# Calculated band gap and ionisation energy for films with (11-20) faces

I calculated the band gap and ionisation energy of 15 films with (11-20) faces with HSE06, using VASP 6.6.1, and collected the results in the following table. All crystals had first been relaxed with PBE, and these structures were then used for the calculations.

```
crystal            crystal structure                     film  band gap (eV)  ionisation energy (eV)
Sb2As3(11-20)                      –  10 Å, Sb at the surface           0.23                   4.123
SnPbSeS(11-20)                   R3m                    6.4 Å           0.85                   4.647
GaIn2SbAs2(11-20)               P3m1                    6.6 Å           0.94                   5.207
In2AsP(11-20)                    R3m                    6.4 Å           1.17                   5.439
BeSnAs2(11-20)                   R3m                    4.0 Å           1.44                   5.620
Ga2In2AsP3(11-20)                R3m                   10.2 Å           1.61                   5.505
Mg2GeSe3(11-20)                P-3m1                    7.9 Å           1.91                   5.325
SrMgTeSe(11-20)                  R3m                    6.5 Å           2.52                   4.789
Al4SbAsP2(11-20)                 R3m                    4.1 Å           2.63                   6.106
ZnCdTe2(11-20)                  P3m1                    6.7 Å           2.69                   5.987
MgZn2Te3(11-20)                 P3m1                    8.9 Å           2.76                   5.980
MgCdS2(11-20)                   P3m1                    8.2 Å           3.50                   7.007
MgZnO2(11-20)                   P3m1                    9.9 Å           3.67                   6.918
K2HCl(11-20)                    R-3m                    8.6 Å           3.77                   4.725
ZnBeO2(11-20)                   P3m1                    4.5 Å           4.27                   7.306
```

At the top end, the band gap of ZnBeO2(11-20) was 4.27 eV. At the bottom end was Sb2As3(11-20), with a band gap of 0.23 eV. Crystals with a higher ionisation energy tended to have a larger band gap as well. BeSnAs2(11-20) and K2HCl(11-20) went against this. With 5.620 eV, BeSnAs2(11-20) had a higher ionisation energy than K2HCl(11-20), which had 4.725 eV. Even so, the band gap of BeSnAs2(11-20), 1.44 eV, was smaller than that of K2HCl(11-20), 3.77 eV. In2AsP(11-20) and SrMgTeSe(11-20) likewise went against the tendency. In our results In2AsP(11-20) showed the higher ionisation energy (5.439 eV versus 4.789 eV) together with a smaller band gap (1.17 eV versus 2.52 eV). Averaged over the 6 crystals that contain arsenic, the band gap was 1.34 eV. For the other crystals it was 2.88 eV. For SnPbSeS(11-20) and K2HCl(11-20), the ionisation energy was nearly equal, 4.647 eV against 4.725 eV, yet the band gap differed clearly, 0.85 eV against 3.77 eV.